The table holds lattice parameter a and formation energy for 11 crystals with the Heusler structure. The values come from r2SCAN calculations run in the unnamed plane-wave code. Unlike the other columns, the mean atomic mass needs no calculation beyond the formula.

| crystal | a (Å) | mean atomic mass (u) | formation energy (eV/atom) |
|---|---|---|---|
| LiTiPt2 | 6.117 | 111.24 | -0.886 |
| TiZnRh2 | 6.045 | 79.77 | -0.859 |
| Ti2NbPt | 6.333 | 95.93 | -0.577 |
| Ti2CrPt | 6.141 | 85.70 | -0.523 |
| MnCo2Si | 5.584 | 50.22 | -0.513 |
| RbK2Bi | 8.688 | 93.16 | -0.510 |
| Ta2RuW | 6.379 | 161.70 | -0.318 |
| TaW2Mo | 6.382 | 161.15 | -0.075 |
| V2FeMo | 5.903 | 63.42 | -0.043 |
| V2FeW | 5.924 | 85.39 | 0.028 |
| TiTaCu2 | 6.147 | 88.98 | 0.090 |

The largest lattice parameter a in the table belongs to RbK2Bi (8.688 Å), the smallest to MnCo2Si (5.584 Å). On the whole, sorting by lattice parameter a also sorts by mean atomic mass, with some departures. RbK2Bi and LiTiPt2 do not fit. The lattice parameter a is larger for RbK2Bi (8.688 Å against 6.117 Å), while the mean atomic mass of RbK2Bi is lower (93.16 u against 111.24 u). Compare Ti2NbPt and Ta2RuW: lattice parameter a 6.333 Å and 6.379 Å, mean atomic mass 95.93 u and 161.70 u. Similar in one, clearly apart in the other.